### Computed work function, mean nearest-neighbour distance and density of states near the Fermi level of films that contain niobium

Each row is one of 6 films that contain niobium, and the columns give the work function, mean nearest-neighbour distance and density of states near the Fermi level. The numbers are calculated, using WC as implemented in SIESTA.

```
crystal,crystal structure,film,work function (eV),mean nearest-neighbour distance (Å),DOS within 0.2 eV of the Fermi level (states/eV per atom)
NbW(100),Cmmm,8.0 Å,3.3,2.68,1.011
NbMo(100),–,"8 Å, Mo at the surface",3.4,2.67,1.137
Nb3Si3SnAs2(100),–,"10 Å, Sn at the surface",4.2,2.59,0.508
Nb3GaSi3As2(100),–,"10 Å, Ga at the surface",4.2,2.58,0.769
NbSiAs(100),–,"10 Å, As at the surface",4.4,2.58,0.490
Nb3Si3GeAs2(100),–,"10 Å, Ge at the surface",4.3,2.58,0.536
```

If you sort by mean nearest-neighbour distance, the work function tends to drop as you go along. It is a tendency, not a strict rule.